The table below lists the minimum optical phonon frequency, shear modulus and elastic constant C13 of 10 crystals of three elements, which we calculate with PET-OMat-S in UPET.

| crystal | min. optical phonon at Γ (cm⁻¹) | shear modulus (GPa) | C13 (GPa) |
|---|---|---|---|
| TbYGa4 (P6/mmm) | -35.31 | 50.0 | 42.63 |
| Ti3Cu2Mo (P-3m1) | 93.83 | 34.6 | 93.49 |
| Rh4SiAs (R-3m) | 116.64 | 64.1 | 165.65 |
| Mn4Co3Pt (P4/mmm) | 82.38 | 79.1 | 182.89 |
| CdNiS2 (R3m) | 54.88 | 10.8 | 50.12 |
| MnFe2Co (P4mm) | 196.66 | 90.3 | 89.33 |
| InAgSn (P3m1) | 37.60 | 14.4 | 24.74 |
| CrCoO3 (R3c) | 239.73 | 116.2 | 129.99 |
| Ga2Cu3Ag (P3m1) | 21.20 | 21.2 | 68.35 |
| Ga2AsP (P3m1) | 60.49 | 41.8 | 26.55 |

The shear modulus ranges from 10.8 GPa for CdNiS2 to 116.2 GPa for CrCoO3. Where the minimum optical phonon frequency is higher, the shear modulus is mostly higher too.

An exception is CdNiS2: its minimum optical phonon frequency of 54.88 cm⁻¹ is higher than that of TbYGa4 (-35.31 cm⁻¹), while its shear modulus of 10.8 GPa is lower than that of TbYGa4 (50.0 GPa). The 3 crystals that contain cobalt have a mean shear modulus of 95.2 GPa, the others a mean of 33.8 GPa. The table lists imaginary phonon frequencies as negative numbers. Any negative value therefore marks a structure that is not stable in this form.